Formation energy, mean nearest-neighbour distance and bulk modulus across crystals that contain niobium

For 11 crystals that contain niobium, the table gives formation energy, mean nearest-neighbour distance and bulk modulus. Everything in it was computed with LDA in the unnamed plane-wave code. Mean atomic mass is just worked out from the formula, so it isn't a computed result like the other columns.

| crystal | structure | formation energy (eV/atom) | mean nearest-neighbour distance (Å) | bulk modulus (GPa) | mean atomic mass (u) |
|---|---|---|---|---|---|
| LaNbGe2O8 | I-4m2 | -2.547 | 1.828 | 188.2 | 42.1 |
| ZrNb3O8 | Cmmm | -3.050 | 2.017 | 253.9 | 41.5 |
| LaScNb2O8 | C2 | -3.402 | 1.947 | 166.7 | 41.5 |
| NbPt3 | Cu3Au type | -0.546 | 2.777 | 295.2 | 169.5 |
| LaNbSi2O8 | I-4m2 | -3.143 | 1.730 | 200.7 | 34.7 |
| Cs2TaNbO6 | P4/mmm | -2.722 | 2.198 | 201.7 | 63.6 |
| NbO2 | Pa-3 | -2.709 | 2.042 | 287.4 | 41.6 |
| TiNbN2 | C2/m | -1.773 | 2.115 | 334.2 | 42.2 |
| BaSrNb2O6 | Fm-3m | -3.233 | 2.173 | 202.9 | 50.7 |
| Nb2MoN3 | Cmcm | -1.214 | 2.158 | 370.0 | 54.0 |
| Ti2NbN3 | C2/m | -1.898 | 2.096 | 328.4 | 38.4 |

Broadly, the crystals with a higher formation energy are the ones with a higher bulk modulus, though there are exceptions. One exception is LaNbGe2O8 compared with ZrNb3O8: the formation energy of LaNbGe2O8 is higher (-2.547 eV/atom against -3.050 eV/atom), but its bulk modulus is lower, at 188.2 GPa against 253.9 GPa.

A similar formation energy doesn't mean a similar bulk modulus here. Cs2TaNbO6 and NbO2 have -2.722 eV/atom and -2.709 eV/atom, but 201.7 GPa and 287.4 GPa. The formation energy ranges from -3.402 eV/atom for LaScNb2O8 up to -0.546 eV/atom for NbPt3. Split the table by whether the crystals contain oxygen: the 7 that do average -2.972 eV/atom in formation energy, the others -1.358 eV/atom.